**Defect formation energy and density of states near the Fermi level of point defects in crystals that contain carbon**

Calculations with PBE in VASP 6.6.1 were carried out for 12 point defects in crystals that contain carbon. The table lists the resulting defect formation energy and density of states near the Fermi level.

```
crystal    crystal structure                                           defect  defect formation energy (eV)  DOS within 0.4 eV of the Fermi level (states/eV per atom)
Ga4C                    R-3m                Li interstitial, cell of 31 atoms                          -1.0                                                       0.24
NbMoCN                  P3m1                N-on-C antisite, cell of 36 atoms                          -0.7                                                       0.35
ZrHfCN                   R3m              Zr-on-Hf antisite, cell of 28 atoms                           0.1                                                       0.25
LaRu3C2               P6/mmm                 O interstitial, cell of 37 atoms                           0.2                                                       0.38
La2C3                  I-43d                      C vacancy, cell of 39 atoms                           0.5                                                       0.56
Zr4ZnGeC2              P-6m2                     Zn vacancy, cell of 31 atoms                           1.5                                                       0.51
Ta4C3                    R3m        C vacancy (site 1 of 3), cell of 27 atoms                           1.9                                                       0.41
WSiC2                   P3m1  C-on-W antisite (site 2 of 2), cell of 32 atoms                           2.0                                                       0.31
HfTi3CN3                 R3m        N vacancy (site 3 of 3), cell of 31 atoms                           2.6                                                       0.38
Ti2InC              P6_3/mmc                      C vacancy, cell of 31 atoms                           3.3                                                       0.49
Ta2VC3                 P-3m1                      V vacancy, cell of 23 atoms                           4.2                                                       0.32
ZrHf3C4                 R-3m       Hf vacancy (site 1 of 2), cell of 31 atoms                           9.5                                                       0.30
```

Sorting the entries by density of states near the Fermi level did not bring any order into the defect formation energy.

Only neutral defects were considered. The energies given assumed that atoms were exchanged with the pure elements.